Computed ionisation energy, electron affinity and minimum direct gap of films that contain bromine

Collected below are the ionisation energy, electron affinity and minimum direct gap of 9 films that contain bromine, obtained from LDA calculations carried out with CP2K 2026.2. The crystal structures had been relaxed beforehand with r2SCAN.

```
crystal	crystal structure	film	ionisation energy (eV)	electron affinity (eV)	minimum direct gap (eV)
Na3BrCl2(110)	I4/mmm	5.7 Å	6.98	2.4	4.66
MgInBr3(001)	Pnma	15.1 Å	6.09	4.1	2.33
Si2Ge2Br(0001)	–	13 Å, H-capped, Br at the surface	5.69	5.3	0.60
Cs2MgCdBr6(10-10)	P-3m1	13.1 Å	6.03	2.8	3.20
CdBiS2Br(010)	C2/m	4.0 Å	6.43	4.2	2.19
Cs2SnBr6(111)	Fm-3m	18.7 Å	6.49	5.1	1.35
RbKIBr(110)	P4/mmm	3.5 Å	5.81	1.9	3.89
CsCaBr3(10-10)	P6_3/mmc	13.4 Å	6.34	2.2	4.12
AgBr(110)	rock salt	14.0 Å	5.76	5.3	0.54
```

The minimum direct gap ranges from 0.54 eV for AgBr(110) to 4.66 eV for Na3BrCl2(110). Where the electron affinity is larger, the minimum direct gap is usually smaller. A comparison of Na3BrCl2(110) with RbKIBr(110) runs the other way. With 2.4 eV against 1.9 eV, the electron affinity of Na3BrCl2(110) is larger, while its minimum direct gap, 4.66 eV against 3.89 eV, is larger.